Listed: 14 crystals of four elements, with their degree of spin polarisation near the Fermi level, maximum atomic spin moment and density of states near the Fermi level from PBEsol calculations in FLEUR.

```
crystal               degree of spin polarisation (%)  max. spin moment of an atom (μB)  DOS within 0.2 eV of the Fermi level (states/eV per atom)
Mn3In2Re3C2 (Pmmm)                                  0                               2.4                                                       0.83
Mn3In2Re3C2 (P4mm)                                  2                               2.1                                                       0.95
MnCoNiPd (Pmmm)                                     8                               3.1                                                       1.26
Sr2TiMnTe6 (P-3m1)                                 14                               3.1                                                       0.58
Mn2CoNiGe2 (P-6m2)                                 16                               2.5                                                       0.77
Zn4CdCoAu2 (R-3m)                                  16                               0.8                                                       0.39
Sr2FeRuO6 (P4/mmm)                                 23                               3.0                                                       0.44
MnGaNiPt (F-43m)                                   29                               3.5                                                       0.62
FeRuBi2O6 (C2/m)                                   33                               3.0                                                       0.62
MnFeCoNi (Pmmm)                                    39                               1.7                                                       1.39
Fe3CoCuPd (Amm2)                                   53                               2.7                                                       0.67
In2CoAu4Sn (Pmm2)                                  59                               1.8                                                       0.82
Fe2Ni2Pd5Si (P4/mmm)                               67                               2.9                                                       1.09
Co2PdPt3Si3 (Amm2)                                 70                               1.0                                                       0.71
```

No clear link between maximum atomic spin moment and density of states near the Fermi level is visible here. The highest density of states near the Fermi level belongs to MnFeCoNi, at 1.39 states/eV per atom. The lowest belongs to Zn4CdCoAu2, at 0.39 states/eV per atom. Average density of states near the Fermi level of the 5 crystals that contain nickel: 1.03 states/eV per atom. Of the others: 0.67 states/eV per atom.